Crystals that contain europium: density, formation energy and mean nearest-neighbour distance

Calculations with SevenNet-l3i5 in SevenNet gave the density, formation energy and mean nearest-neighbour distance shown here. The set covers 7 crystals that contain europium.

| crystal | structure | density (g/cm³) | formation energy (eV/atom) | mean nearest-neighbour distance (Å) |
|---|---|---|---|---|
| NaEuTl2 | P4/mmm | 8.1 | -0.27 | 3.359 |
| EuAgO2 | R-3m | 6.7 | -1.78 | 2.138 |
| EuAl3Ga | I-4m2 | 4.7 | -0.34 | 2.765 |
| NaEuZn2 | P4/mmm | 5.0 | -0.06 | 3.200 |
| EuCuO2 | R-3m | 6.0 | -1.94 | 1.942 |
| EuAl2In2 | Imm2 | 5.8 | -0.25 | 2.855 |
| SrEuSi4 | I-4m2 | 4.4 | -0.44 | 2.597 |

Of all entries, NaEuTl2 shows the largest mean nearest-neighbour distance, 3.359 Å. At the other end is EuCuO2, with 1.942 Å. In most cases, where the mean nearest-neighbour distance is larger, the formation energy is higher. NaEuTl2 goes against this. Its mean nearest-neighbour distance is larger than that of NaEuZn2 (3.359 Å against 3.200 Å). Yet its formation energy is lower (-0.27 eV/atom against -0.06 eV/atom).